## Crystals of space group P1 that contain oxygen and their effective electron mass, effective hole mass, band gap and lattice parameter a

This section treats 10 crystals of space group P1 that contain oxygen. The table gives their effective electron mass, effective hole mass, band gap and lattice parameter a, each computed with PBEsol in GPAW.

```
crystal         electron mass (mₑ)  hole mass (mₑ)  band gap (eV)   a (Å)
ZrTiSi2N4O2                  2.545             1.8            2.8  5.2852
Ta2SbAsO8                    1.491             1.1            2.3  5.1680
TeH2O3                       0.858             2.5            3.4  4.6188
SiGe2CN4O2                   0.580             1.6            3.5  4.7347
SiGeSnO6                     0.469             3.8            3.0  4.8891
Ge2SnS4O2                    0.359             1.0            1.5  5.6099
Zn3CdSi2Ge2O12               0.256             2.3            2.4  4.9823
ZnCd3Si2Ge2O12               0.237             1.7            2.0  5.0972
Mg3ZnCd4O8                   0.170             0.5            0.7  5.8574
MgZnCd2O4                    0.123             0.4            0.5  5.8457
```

Mg3ZnCd4O8 shows the largest lattice parameter a in the table (5.8574 Å), while TeH2O3 shows the smallest (4.6188 Å). A larger band gap tends to go with a smaller lattice parameter a in this table. Compare ZrTiSi2N4O2 with ZnCd3Si2Ge2O12. The band gap of ZrTiSi2N4O2 is larger (2.8 eV against 2.0 eV), while its lattice parameter a is larger (5.2852 Å against 5.0972 Å). Averaged over the 5 crystals that contain silicon, the lattice parameter a is 4.9977 Å. For the rest of the table it is 5.4200 Å.